Calculated band gaps of crystals that contain arsenic

Calculations with HSE06@PBE in GPAW gave the band gaps of the 12 crystals that contain arsenic shown below. The structures used here are those obtained by relaxation with r2SCAN. The mean atomic mass is not a computed result. It follows from the chemical formula.

| crystal | structure | band gap (eV) | mean atomic mass (u) |
|---|---|---|---|
| B3AsO6 | C2 | 6.196 | 20 |
| Ca3As2O8 | R-3m | 6.036 | 31 |
| Al3AsP2 | P3m1 | 2.059 | 36 |
| NbAsO4 | P-1 | 3.828 | 39 |
| Al6Sb3AsP2 | Cm | 1.218 | 55 |
| CsAsO2 | Pbcm | 5.144 | 60 |
| Ga2AsP | Pm | 1.912 | 61 |
| Al4Sb3As | P-43m | 1.333 | 69 |
| CdAsP | I2_12_12_1 | 1.042 | 73 |
| SrZn2As2 | P-3m1 | 1.008 | 74 |
| In3AsP2 | Imm2 | 0.860 | 80 |
| AlIn3As4 | P-43m | 0.831 | 84 |

- No crystal in the table exceeds the band gap of B3AsO6, which is 6.196 eV. None falls below that of AlIn3As4, which is 0.831 eV.
- A higher mean atomic mass generally goes with a smaller band gap.
- CsAsO2 and Al3AsP2 depart from this. CsAsO2 has the higher mean atomic mass (60 u against 36 u), yet its band gap is larger (5.144 eV against 2.059 eV).
- Ga2AsP and Al6Sb3AsP2 form a further exception. Although Ga2AsP has a higher mean atomic mass (61 u, compared with 55 u for Al6Sb3AsP2), its band gap is larger: 1.912 eV, compared with 1.218 eV.
- The mean atomic mass hardly separates CsAsO2 (60 u) from Ga2AsP (61 u). Their band gaps, 5.144 eV and 1.912 eV, differ distinctly.
- Dividing the table by whether the crystals contain oxygen gives 4 crystals with a mean band gap of 5.301 eV and a remainder with a mean of 1.283 eV.